Table of point defects in crystals that contain selenium with computed gap between filled and empty levels and defect formation energy

We computed gap between filled and empty levels and defect formation energy with PBEsol in Quantum ESPRESSO for 10 point defects in crystals that contain selenium, and the table gives the results.

| crystal | crystal structure | defect | gap between filled and empty levels (eV) | defect formation energy (eV) |
|---|---|---|---|---|
| InCuSe2 | I-42d | In vacancy, cell of 31 atoms | 0.000 | 2.31 |
| Cs2Se | Pnma | Cs vacancy (3-fold site), cell of 23 atoms | 0.000 | 2.39 |
| RbMg2AsSe | I-4m2 | Rb interstitial, −1% biaxial strain in the (001) plane, cell of 26 atoms | 0.000 | -0.32 |
| Bi2SeO2 | I4/mmm | Se-on-Bi antisite, cell of 25 atoms | 0.000 | 2.89 |
| HgSe | P3_121 | Hg vacancy, cell of 23 atoms | 0.000 | 1.60 |
| Sb2Te2Se | – | Se vacancy, sheet, cell of 34 atoms | 0.246 | 1.41 |
| Cd2TeSe | P-4m2 | Se interstitial, +2% biaxial strain in the (001) plane, cell of 33 atoms | 0.561 | 0.83 |
| Cd4SeS3 | P3m1 | S-on-Se antisite, cell of 32 atoms | 0.744 | -0.18 |
| MgCdSe2 | I-42d | Cd-on-Mg antisite, cell of 32 atoms | 1.336 | 1.32 |
| Mg3SeS2 | I-4m2 | O interstitial, cell of 31 atoms | 2.373 | -0.78 |

Of all entries, the Se-on-Bi antisite in Bi2SeO2 has the highest defect formation energy, at 2.89 eV, and the O interstitial in Mg3SeS2 the lowest, at -0.78 eV. There is a clear tendency in the table for a larger gap between filled and empty levels to come with a lower defect formation energy. The tendency does not hold for the Se vacancy in Sb2Te2Se compared with the Rb interstitial in RbMg2AsSe. Although the gap between filled and empty levels of the Se vacancy in Sb2Te2Se is larger, at 0.246 eV against 0.000 eV, its defect formation energy of 1.41 eV is higher than the -0.32 eV of the Rb interstitial in RbMg2AsSe. A mean defect formation energy of 0.07 eV holds for the 3 crystals that contain magnesium, while the rest average 1.61 eV. A note on conventions: the defects are neutral, and atoms are exchanged with the pure elements.